Calculated values of the effective hole mass and band gap are given below for 14 crystals of space group R3m. They were obtained with LDA, using SIESTA 5.4.2. Relaxation of the crystal structures had been carried out with PBEsol before the present calculations were made. The mean atomic mass is included for comparison. It is obtained from the formula rather than from the calculations.

| crystal | hole mass (mₑ) | mean atomic mass (u) | band gap (eV) |
|---|---|---|---|
| Al3Ga4N7 | 0.6 | 33 | 2.5 |
| ScAl2Ga2N5 | 0.7 | 31 | 2.7 |
| Al3Ga4P7 | 0.3 | 41 | 1.4 |
| Si7Ge3 | 0.2 | 41 | 0.3 |
| K2TeI3Cl3 | 0.9 | 77 | 1.7 |
| Mg4Cd3Se3S4 | 0.4 | 57 | 1.3 |
| Sc2ZnO4 | 1.0 | 31 | 2.7 |
| Rb2TeI3Cl3 | 1.0 | 87 | 1.7 |
| Zn4CdTe5 | 0.2 | 101 | 0.9 |
| Ga3In2N5 | 0.2 | 51 | 0.3 |
| NaLiNb2O6 | 1.6 | 31 | 2.4 |
| Al3Ga4As7 | 0.1 | 63 | 0.8 |
| Ga4InP5 | 0.2 | 55 | 1.1 |
| Mg3Zn2Se2S3 | 0.4 | 46 | 2.1 |

The values of the effective hole mass extend from 0.1 mₑ, obtained for Al3Ga4As7, up to 1.6 mₑ, obtained for NaLiNb2O6. The band gap and the effective hole mass are broadly related in the same sense, a larger band gap usually going with a larger effective hole mass. The tendency does not hold for Al3Ga4N7 and Rb2TeI3Cl3. Here Al3Ga4N7 has the larger band gap (2.5 eV, against 1.7 eV for Rb2TeI3Cl3), but its effective hole mass, 0.6 mₑ, is smaller than the 1.0 mₑ found for Rb2TeI3Cl3. In the series Al3Ga4N7 0.6 mₑ, Al3Ga4P7 0.3 mₑ, Al3Ga4As7 0.1 mₑ, in which a single element is replaced by the next one down its group, the effective hole mass falls at each step.